# Values of density and volume per atom in crystals of two elements

The table covers 13 crystals of two elements. Their density and volume per atom were obtained from calculations with rev-vdW-DF2 in VASP. The mean atomic mass is not a result of the calculations. It follows from the formula.

```
crystal            density (g/cm³)  volume per atom (Å³)  mean atomic mass (u)
HfTe2 (CdI2 type)             8.07                  29.7                144.56
PdTe2 (CdI2 type)             8.10                  24.7                120.54
PtS2 (CdI2 type)              7.91                  18.1                 86.40
Ag2O (Pn-3m)                  7.15                  17.9                 77.25
GaSe (P6_3/mmc)               4.92                  25.1                 74.35
ZrS2 (CdI2 type)              3.83                  22.4                 51.78
SnO2 (rutile)                 6.73                  12.4                 50.24
GaN (wurtzite)                6.01                  11.6                 41.87
CoO (WC type)                 6.79                   9.2                 37.47
AlCl (rock salt)              1.86                  27.8                 31.22
AlP (CsCl type)               3.16                  15.2                 28.98
Al2O3 (R-3c)                  3.92                   8.6                 20.39
Al2O3 (R-3)                   3.73                   9.1                 20.39
```

- Where the mean atomic mass is higher, the density is usually higher too.
- Compare GaSe and CoO: mean atomic mass 74.35 u and 37.47 u, density 4.92 g/cm³ and 6.79 g/cm³. Despite the higher mean atomic mass, GaSe has the lower density.
- GaSe has the heavier atoms but is the less dense of the two, because they take up more room: 25.1 Å³ per atom against 9.2 Å³ for CoO.